# Calculated ionisation energy and electron affinity of films with (111) faces

The table below lists the ionisation energy and electron affinity of 9 films with (111) faces, all calculated with HSE06@PBE in GPAW. The geometries used here come from an earlier relaxation with r2SCAN.

| crystal | crystal structure | film | ionisation energy (eV) | electron affinity (eV) |
|---|---|---|---|---|
| Rb2TeCl6(111) | Fm-3m | 18.3 Å | 6.619 | 3.225 |
| K2PtBr6(111) | Fm-3m | 6.1 Å | 7.081 | 4.467 |
| K2S(111) | antifluorite | 8.5 Å | 3.940 | 1.039 |
| Si(111) | diamond | 12.6 Å, H-capped | 5.080 | 3.506 |
| C(111) | diamond | 10.3 Å, H-capped | 4.115 | 0.678 |
| Rb2PtI6(111) | Fm-3m | 6.4 Å | 6.125 | 4.417 |
| Mg2Si(111) | antifluorite | 7.3 Å | 3.675 | 2.472 |
| Rb2S(111) | antifluorite | 9.0 Å | 3.652 | 1.027 |
| Mg3P2(111) | Pn-3m | 13.8 Å | 4.622 | 2.563 |

The highest ionisation energy belongs to K2PtBr6(111) and the lowest ionisation energy to Rb2S(111), with 7.081 eV and 3.652 eV respectively. As a rule, though not without exceptions, a crystal with a larger electron affinity in this table also has a higher ionisation energy. An exception to this trend shows up with Mg2Si(111) and C(111). Although Mg2Si(111) has the larger electron affinity of the two (2.472 eV against 0.678 eV), its ionisation energy is lower, at 3.675 eV against 4.115 eV.